We calculated the surface energy, mean nearest-neighbour distance and work function of 7 films with (010) faces that contain molybdenum with PBEsol, using Quantum ESPRESSO 7.5. The results are collected in the table.

```
crystal       crystal structure   film  surface energy (J/m²)  mean nearest-neighbour distance (Å)  work function (eV)
NbW2Mo2(010)               Fmm2  9.0 Å                    3.2                                 2.68               4.732
WMo4(010)                  Fmmm  4.4 Å                    3.1                                 2.55               4.551
NbMo5(010)                 Cmmm  4.5 Å                    2.9                                 2.54               4.536
NbWMo2(010)                Cmmm  6.7 Å                    3.2                                 2.69               4.805
TaWMo(010)                 Amm2  6.8 Å                    3.3                                 2.71               4.857
TiMo2(010)               P2_1/m  6.6 Å                    2.8                                 2.63               4.702
W3MoSi8(010)               Immm  7.8 Å                    2.7                                 2.54               4.510
```

On the whole, the mean nearest-neighbour distance tended to be larger where the work function was larger.